Calculated values (PBEsol, Quantum ESPRESSO) of the band gap and Debye temperature are tabulated for 10 crystals of space group Immm.

```
crystal   band gap (eV)  elastic Debye temperature (K)
YSc2N3             0.00                          770.5
Si3PbO8            2.01                          680.3
Hf2TiC3            0.00                          607.6
FeW2B2             0.00                          588.0
NaLi2F3            7.39                          562.0
Ge3PbO8            0.45                          510.8
NaO                1.89                          450.3
Sn3PbO8            0.18                          446.9
VPd2               0.00                          410.2
Li9BiSb2           0.58                          319.9
```

The highest Debye temperature in the table is found for YSc2N3 (770.5 K), the lowest for Li9BiSb2 (319.9 K). In this set, the band gap and the Debye temperature appear unrelated. Si3PbO8 680.3 K, Ge3PbO8 510.8 K, Sn3PbO8 446.9 K: one element moves down its group of the periodic table, and the Debye temperature decreases each time.